For 10 crystals of space group P-3m1 the table gives elastic constant C11 and maximum zone-centre phonon frequency without LO shift, each value calculated at the PET-MAD-S 1.6 level with UPET.

<table>
<tr><th>crystal</th><th>C11 (GPa)</th><th>max. phonon at Γ, no LO shift (cm⁻¹)</th></tr>
<tr><td>HfRu2N3</td><td>509.4</td><td>747.48</td></tr>
<tr><td>HfW2MoN4</td><td>484.8</td><td>575.37</td></tr>
<tr><td>HfW2N3</td><td>317.3</td><td>550.03</td></tr>
<tr><td>LiCu3Sn2</td><td>86.7</td><td>315.92</td></tr>
<tr><td>Cs2NaF3</td><td>31.1</td><td>288.19</td></tr>
<tr><td>CaPb2P2</td><td>76.4</td><td>280.57</td></tr>
<tr><td>Ba2NbSbSe6</td><td>60.2</td><td>258.98</td></tr>
<tr><td>InAuPd2</td><td>136.3</td><td>211.44</td></tr>
<tr><td>KAgBr2</td><td>38.5</td><td>153.31</td></tr>
<tr><td>BaPb2As2</td><td>49.1</td><td>148.22</td></tr>
</table>

There is a tendency here: where the maximum zone-centre phonon frequency without LO shift is higher, the elastic constant C11 is usually higher too. The tendency does not hold for every pair. Cs2NaF3 has the higher maximum zone-centre phonon frequency without LO shift (288.19 cm⁻¹ against 211.44 cm⁻¹ for InAuPd2), yet its elastic constant C11 of 31.1 GPa is lower than that of InAuPd2, at 136.3 GPa. The 3 crystals that contain hafnium have a mean maximum zone-centre phonon frequency without LO shift of 624.29 cm⁻¹, while the others average 236.66 cm⁻¹.